**Volume per atom, band gap and formation energy of crystals that contain zinc**

Calculated values of the volume per atom, band gap and formation energy follow for 10 crystals that contain zinc. The method is PBE, and the program is the unnamed code.

```
crystal     structure  volume per atom (Å³)  band gap (eV)  formation energy (eV/atom)
K2ZnSiSe4         I-4                  29.2          2.210                      −0.884
ZnSn4Te4Se       I4mm                  30.4          0.000                      −0.258
Zn4Cd4SeS7       P3m1                  23.5          1.149                      −0.698
Zn4SiGeO8         I-4                  12.2          2.235                      −1.763
ZnHgTeSe         P3m1                  30.0          0.000                      −0.318
ZnSnPb4Te6      P-3m1                  33.0          0.174                      −0.328
ZnAl6SiN8          Pm                  10.6          3.374                      −1.203
MgZnSi2N4        P2_1                  10.7          3.506                      −0.953
Mg5Zn2Al         Amm2                  19.5          0.000                      −0.017
RbZn2AsSe       I-4m2                  29.6          0.000                      −0.449
```

Highest value of volume per atom: ZnSnPb4Te6, 33.0 Å³. Lowest value: ZnAl6SiN8, 10.6 Å³. A larger band gap generally goes with a smaller volume per atom. Compare ZnSnPb4Te6 with Mg5Zn2Al: the band gap is 0.174 eV and 0.000 eV, so ZnSnPb4Te6 has the larger band gap. The volume per atom of ZnSnPb4Te6 (33.0 Å³) is nevertheless larger than that of Mg5Zn2Al (19.5 Å³). Of the crystals in the table, 4 contain silicon. Their mean volume per atom is 15.7 Å³, against 27.7 Å³ for the remaining ones. Compare K2ZnSiSe4 and Zn4SiGeO8: band gap 2.210 eV and 2.235 eV, volume per atom 29.2 Å³ and 12.2 Å³. The first pair is close, the second is not. The volumes from PBE usually lie slightly above measured values, so the densities lie slightly below them.